### Computed lattice parameter a and basal-plane lattice thermal conductivity at 300 K for crystals of space group I-42d

The table below lists the lattice parameter a and basal-plane lattice thermal conductivity at 300 K of 8 crystals of space group I-42d. All values were calculated with PET-OMat-S+D3(BJ) in UPET 0.3.1.

```
crystal	a (Å)	basal-plane lattice thermal conductivity at 300 K (W/(m K))
ZnSnSb2	6.285	9.0
ZnSnN2	4.767	44.3
LiPN2	4.507	45.4
NaPN2	4.954	17.2
CdSnAs2	6.150	5.8
ZnSnAs2	5.850	14.0
ZnSnP2	5.626	39.2
Mg2TeSe	6.167	6.7
```

Of the crystals in the table, LiPN2 had the highest basal-plane lattice thermal conductivity at 300 K, at 45.4 W/(m K), and CdSnAs2 the lowest, at 5.8 W/(m K). A tendency was apparent for the lattice parameter a to be smaller in crystals whose basal-plane lattice thermal conductivity at 300 K was higher. A comparison of ZnSnSb2 and CdSnAs2 gave a contrary result: ZnSnSb2 had a higher basal-plane lattice thermal conductivity at 300 K (9.0 W/(m K), against 5.8 W/(m K) for CdSnAs2), but its lattice parameter a was larger (6.285 Å, against 6.150 Å).